Calculated band gaps of crystals that contain fluorine

This exercise uses calculated data for 7 crystals that contain fluorine. The table gives band gaps, obtained with GLLB-SC in GPAW 26.7.0. The geometries used here come from an earlier relaxation with PBEsol. The mean atomic masses require no calculation. They are taken from the formulas.

| crystal | structure | mean atomic mass (u) | band gap (eV) |
|---|---|---|---|
| SrPbF4 | P4/mmm | 61.80 | 7.3 |
| Ba2HF3 | R3m | 55.44 | 8.3 |
| SrCaF4 | P4/mmm | 33.95 | 12.8 |
| CsScF4 | I-4m2 | 42.31 | 11.2 |
| SnF2 | P2_12_12_1 | 52.24 | 5.1 |
| K2SiF6 | Fm-3m | 24.47 | 13.6 |
| YF3 | P-3m1 | 36.48 | 13.2 |

A tendency appears when we sort by the mean atomic mass. As the mean atomic mass becomes higher, the band gap mostly becomes smaller. SrPbF4 and SnF2 run against this tendency. Although SrPbF4 has the higher mean atomic mass (61.80 u, compared with 52.24 u for SnF2), its band gap of 7.3 eV is larger than the 5.1 eV of SnF2. Of all the crystals, K2SiF6 has the largest band gap, with 13.6 eV. At the other end stands SnF2, with 5.1 eV.